Calculated formation energy, volume per atom and density of crystals of space group I4/mmm that contain germanium

In the following table I have gathered the formation energy, volume per atom and density of 14 crystals of space group I4/mmm that contain germanium, which were obtained from PET-OMAD-S calculations carried out in UPET 0.3.1. Unlike the other columns, the mean atomic mass was not calculated but taken from the formula of each crystal.

```
crystal,formation energy (eV/atom),mean atomic mass (u),volume per atom (Å³),density (g/cm³)
TiGe3,-0.169,66.4,16.37,6.7
SiGe2,0.336,57.8,17.09,5.6
W2Ge3,0.133,117.1,14.97,13.0
PtGe2,-0.020,113.4,16.68,11.3
MgGe2SeS2,-0.613,52.1,19.47,4.4
Ge3Te2S,-0.100,84.2,23.59,5.9
Ge5Te4Se,-0.111,95.3,24.87,6.4
SrPd2Ge2,-0.740,89.1,19.39,7.6
TaGe2,-0.242,108.7,15.92,11.3
LaScGe,-0.714,85.5,24.78,5.7
LaPd2Ge2,-0.885,99.4,18.89,8.7
W3Ge4,0.003,120.3,14.96,13.4
NbGe2,-0.364,79.4,15.96,8.3
CaRh2Ge2,-0.836,78.2,17.48,7.4
```

The two ends of the range of volume per atom are Ge5Te4Se, with the largest volume per atom of 24.87 Å³, and W3Ge4, with the smallest volume per atom of 14.96 Å³. There is a tendency in the table for a larger volume per atom to go together with a lower density, even if not every crystal fits it. When LaPd2Ge2 and TiGe3 are compared, the tendency is reversed: LaPd2Ge2 has the larger volume per atom, 18.89 Å³ against 16.37 Å³, yet its density is higher, 8.7 g/cm³ against 6.7 g/cm³. For LaPd2Ge2 the mean atomic mass is 99.4 u, while for TiGe3 it is 66.4 u. Because density is obtained by dividing the mean atomic mass by the volume per atom, this higher mass is why LaPd2Ge2 is the denser crystal, even though its volume per atom is larger. The crystals Ge5Te4Se and SiGe2 break the pattern as well, since Ge5Te4Se combines the larger volume per atom of the two (24.87 Å³ vs. 17.09 Å³) with a higher density (6.4 g/cm³ vs. 5.6 g/cm³). Although Ge5Te4Se has the larger volume per atom, it is the denser of the two. This is because its atoms are heavier on average, at 95.3 u compared with 57.8 u for SiGe2, and density is the mean atomic mass divided by the volume per atom. A useful comparison is between TiGe3 and PtGe2: their volume per atom is very similar at 16.37 Å³ and 16.68 Å³, while their density is clearly different at 6.7 g/cm³ and 11.3 g/cm³.